# Table of lattice parameter a and density: crystals of space group P31m

The lattice parameter a and density below were calculated for 7 crystals of space group P31m with r2SCAN+SOC, using the unnamed plane-wave code. The column of mean atomic mass follows directly from each formula.

| crystal | a (Å) | mean atomic mass (u) | density (g/cm³) |
|---|---|---|---|
| Hg6Te3SeS2 | 7.6714 | 144.1 | 7.74 |
| Cd6Te3SeS2 | 7.6598 | 100.0 | 5.41 |
| SiGe6Sn5 | 7.3501 | 88.1 | 5.36 |
| Zn6Te3Se2S | 7.1534 | 80.4 | 5.33 |
| Zn6Te3SeS2 | 7.0990 | 76.5 | 5.19 |
| B6Sb2PN3 | 5.3730 | 31.8 | 4.87 |
| B6SbP2N3 | 5.1807 | 24.2 | 4.13 |

The largest lattice parameter a belongs to Hg6Te3SeS2 (7.6714 Å), the smallest to B6SbP2N3 (5.1807 Å). There is no exception: the order in density is the order in lattice parameter a.